Calculated densities of states near the Fermi level for crystals of space group P2/m

The table below lists the densities of states near the Fermi level of 8 crystals of space group P2/m, which I calculated with WC in FLEUR MaX-R8.1. Before these runs, the structures had already been relaxed with r2SCAN. The mean atomic mass did not need a calculation and simply followed from the chemical formula.

| crystal | DOS within 0.2 eV of the Fermi level (states/eV per atom) | mean atomic mass (u) |
|---|---|---|
| Al6Cu2Ir | 0.335 | 53 |
| InAu2PdSn4 | 0.429 | 136 |
| Ti4Si3Ge | 0.537 | 44 |
| TiTa2NbN4 | 0.442 | 70 |
| Al6Cu2Rh | 0.322 | 44 |
| Cu2PdPtO4 | 0.751 | 62 |
| WMo3 | 0.594 | 118 |
| InCuAu2Sn4 | 0.426 | 131 |

Cu2PdPtO4 had the highest density of states near the Fermi level in the table (0.751 states/eV per atom), and Al6Cu2Rh had the lowest density of states near the Fermi level (0.322 states/eV per atom). Across these crystals, knowing the density of states near the Fermi level told little about the mean atomic mass.